Calculated band gap, density and volume per atom of crystals that contain cadmium

For 6 crystals that contain cadmium, we calculated band gap, density and volume per atom with vdW-DF-cx in SIESTA. The results are in the table.

| crystal | structure | band gap (eV) | density (g/cm³) | volume per atom (Å³) |
|---|---|---|---|---|
| Zn2CdS3 | P3m1 | 1.566 | 4.35 | 21.60 |
| MgCd4Se5 | I-4m2 | 0.956 | 5.08 | 28.42 |
| Cd2SeS | P3m1 | 0.795 | 5.12 | 27.21 |
| Cd8SeS7 | P2/m | 0.000 | 6.17 | 20.22 |
| CaCdO2 | P4/mmm | 0.000 | 5.36 | 14.29 |
| Zr10AlCd6Sn | P-31m | 0.000 | 7.50 | 21.31 |

Where the density is higher, the band gap is usually smaller.